## Band gaps of crystals of 5 elements

For 19 crystals of 5 elements, the band gaps given here were computed with PBE0, using VASP 6.6.1. Before these calculations, each structure was relaxed with r2SCAN. Mean atomic masses are listed for reference. They follow from the formulas rather than from the calculations.

```
crystal                band gap (eV)  mean atomic mass (u)
TiSiGeSnO8 (P1)                5.886                    33
BaSrTiSnO6 (Pmmm)              5.024                    49
ZrHfTiPb3O9 (P3m1)             4.804                    72
Sc3Al3Ga5BN12 (P31m)           4.238                    31
V4AlGaBi2O16 (P1)              3.841                    41
Ta2NbTl3B2O12 (Amm2)           3.750                    64
K4Na4I3ClO2 (Amm2)             3.396                    50
CsRbK2Nb4O12 (I4/mmm)          3.389                    43
Cd2Bi2S4IBr (Cm)               3.188                    98
Cd2SiGeAs2P2 (C2)              2.194                    67
ScAlGaInAs4 (Pm)               2.032                    70
Al3GaSbAs2P (Pm)               2.011                    57
Zn2AlAgS2O2 (Fmm2)             1.933                    45
Al3Ga2InSb4P2 (C2)             1.640                    74
AlGaInSb2P (C222_1)            1.576                    81
Cd4Hg2Te4SeS (C2)              1.496                   123
AlGa2In3Sb4P2 (C2)             1.278                    88
Ga2In2SbAsP2 (Cm)              1.259                    78
Al2Ga6In4Sb9As3 (Cm)           1.220                    94
```

Of the crystals in the table, TiSiGeSnO8 has the largest band gap, at 5.886 eV, and Al2Ga6In4Sb9As3 has the smallest, at 1.220 eV. Crystals with a higher mean atomic mass tend to have a smaller band gap, though the trend is not strict. Compare ZrHfTiPb3O9 with Zn2AlAgS2O2. The former has the higher mean atomic mass, 72 u against 45 u, but its band gap is larger, 4.804 eV against 1.933 eV. A similar exception holds for Cd2Bi2S4IBr compared with Al3Ga2InSb4P2: with 98 u against 74 u, Cd2Bi2S4IBr has the higher mean atomic mass, but its band gap is larger, at 3.188 eV as opposed to 1.640 eV for Al3Ga2InSb4P2. Taking only the 3 crystals that contain titanium, the band gap averages 5.238 eV, whereas the others average 2.403 eV.